Computed electron affinity, ionisation energy and minimum direct gap of selected single layers

This table contains 11 single layers together with their electron affinity, ionisation energy and minimum direct gap, each calculated with rSCAN as implemented in GPAW. The structures used in these calculations had previously been relaxed with rev-vdW-DF2.

| crystal | electron affinity (eV) | ionisation energy (eV) | minimum direct gap (eV) |
|---|---|---|---|
| Ge6Sn2Se5S3 | 3.631 | 4.9 | 1.361 |
| PbI2 | 3.711 | 6.6 | 3.275 |
| BP | 4.268 | 5.3 | 1.063 |
| MoTe2 | 3.897 | 5.1 | 1.165 |
| BN | 0.887 | 6.1 | 5.308 |
| GeC | 2.756 | 5.1 | 2.313 |
| Ge2PBr | 4.315 | 5.7 | 1.428 |
| WSe2 | 3.604 | 5.3 | 1.729 |
| GeS | 3.330 | 5.3 | 1.988 |
| WTe2 | 3.632 | 4.9 | 1.225 |
| WMoTe4 | 3.771 | 5.0 | 1.188 |

For most pairs of crystals in the table, the one with the larger electron affinity has the smaller minimum direct gap. Although the electron affinity of PbI2 (3.711 eV) is larger than that of WSe2 (3.604 eV), the minimum direct gap of PbI2 (3.275 eV) is larger than that of WSe2 (1.729 eV). The same deviation occurs for Ge2PBr relative to WMoTe4. The larger electron affinity belongs to Ge2PBr (4.315 eV vs. 3.771 eV), but its minimum direct gap is larger (1.428 eV vs. 1.188 eV). Averaged over the 3 crystals that contain tellurium, the minimum direct gap is 1.193 eV, while the other crystals give a mean of 2.308 eV.